# Results for crystals that contain palladium: volume per atom, density of states near the Fermi level and density

This table lists the volume per atom, density of states near the Fermi level and density of 20 crystals that contain palladium, as calculated with r2SCAN in VASP. The mean atomic mass is not a calculated result but follows from the formula.

| crystal | structure | volume per atom (Å³) | mean atomic mass (u) | DOS within 0.2 eV of the Fermi level (states/eV per atom) | density (g/cm³) |
|---|---|---|---|---|---|
| TiPd | Pmma | 15.480 | 77 | 1.0 | 8.3 |
| PdSiGe | P4/nmm | 16.339 | 69 | 0.6 | 7.0 |
| Mn3PdN | Pm-3m | 12.802 | 57 | 0.6 | 7.4 |
| VPd | P4/mmm | 13.919 | 79 | 0.9 | 9.4 |
| HgPd2Sb | Heusler | 18.293 | 134 | 0.4 | 12.1 |
| HgPd3C | Pm-3m | 14.574 | 106 | 0.7 | 12.1 |
| Pd3Pb2Se2 | R-3m | 21.816 | 127 | 0.4 | 9.7 |
| ScHgPd2 | Heusler | 17.484 | 115 | 0.6 | 10.9 |
| In4NiPd | P4/mmm | 20.742 | 104 | 0.4 | 8.3 |
| ZrHfPdSi | Pm | 18.267 | 101 | 0.7 | 9.2 |
| Pd2Si | P6_3/mmc | 14.152 | 80 | 0.4 | 9.4 |
| PdIrSi2 | Pmn2_1 | 14.505 | 89 | 0.2 | 10.2 |
| PdRu3Ge4 | Pm | 15.042 | 88 | 0.4 | 9.7 |
| LuPdGe | P6_3mc | 18.947 | 118 | 0.6 | 10.3 |
| MnNi6Pd | P4/mmm | 11.518 | 64 | 0.9 | 9.3 |
| ZnPd | P4/mmm | 13.991 | 86 | 0.2 | 10.2 |
| Ag3Pd3Sn2 | Pmm2 | 17.264 | 110 | 0.4 | 10.6 |
| LuPd2Sn | Heusler | 18.567 | 127 | 0.4 | 11.3 |
| CaTaPd4P4 | C2/m | 16.652 | 77 | 0.2 | 7.7 |
| PdPtSi | half-Heusler | 15.381 | 110 | 0.4 | 11.9 |

Volume per atom ranges from 11.518 Å³ for MnNi6Pd to 21.816 Å³ for Pd3Pb2Se2. The table shows a tendency for a larger volume per atom to go along with a higher mean atomic mass. CaTaPd4P4 and PdIrSi2 go against this tendency. The volume per atom of CaTaPd4P4 is larger (16.652 Å³ against 14.505 Å³), but its mean atomic mass is lower (77 u against 89 u).